### Table of density and Debye temperature for crystals of space group Pm-3m that contain nitrogen

Below are calculated values of the density and Debye temperature for 15 crystals of space group Pm-3m that contain nitrogen. The method is PBEsol, and the program is the unnamed code.

| crystal | density (g/cm³) | elastic Debye temperature (K) |
|---|---|---|
| NbSi3N4 | 4.9 | 609.08 |
| Hf3SiN4 | 11.4 | 480.11 |
| Zr4AsN3 | 7.2 | 557.29 |
| Ti3CdN | 6.3 | 513.25 |
| Ti4C3N | 5.2 | 978.08 |
| Y3CdN | 6.0 | 381.33 |
| ThY3N4 | 7.6 | 513.25 |
| Sc3InN4 | 5.5 | 735.75 |
| GaCu3N | 7.6 | 306.90 |
| Zr3HfN4 | 9.0 | 621.66 |
| V3CdN | 7.4 | 380.33 |
| Mn4N | 7.8 | 692.07 |
| La3ScN | 6.0 | 266.76 |
| HfIn3N4 | 9.5 | 383.11 |
| Hf3InN4 | 12.4 | 448.45 |

The density does not follow the Debye temperature in any clear way in this table. If only the 4 crystals that contain hafnium are counted, the mean density is 10.6 g/cm³. The other crystals give a mean of 6.5 g/cm³.